**Fermi velocity and density of states near the Fermi level of crystals of space group P-6m2**

This table covers 9 crystals of space group P-6m2. The columns give Fermi velocity and density of states near the Fermi level, calculated with r2SCAN using GPAW. Before these calculations, the structures had been relaxed with PBEsol. The mean atomic mass is not a result of the calculations. It follows from the formula.

```
crystal  mean Fermi velocity (×10⁵ m/s)  DOS within 0.2 eV of the Fermi level (states/eV per atom)  mean atomic mass (u)
Al2CuAg                           8.916                                                       0.23                  56.3
ZrTiN2                            4.297                                                       0.27                  41.8
TaInS2                            5.308                                                       0.31                  90.0
HfNbN2                            3.456                                                       0.42                  74.9
HfVN2                             3.357                                                       0.43                  64.4
GaCuO2                            2.536                                                       0.57                  41.3
HfMoN2                            2.874                                                       0.58                  75.6
Zr3Hf                             3.522                                                       0.80                 113.0
CrFe3                             2.811                                                       1.25                  54.9
```

The density of states near the Fermi level and the Fermi velocity tend to move in opposite directions. Zr3Hf and HfVN2 go against the tendency. The density of states near the Fermi level is higher for Zr3Hf, at 0.80 states/eV per atom against 0.43 states/eV per atom. Its Fermi velocity is still higher, at 3.522 ×10⁵ m/s against 3.357 ×10⁵ m/s. The Fermi velocity ranges from 2.536 ×10⁵ m/s for GaCuO2 to 8.916 ×10⁵ m/s for Al2CuAg.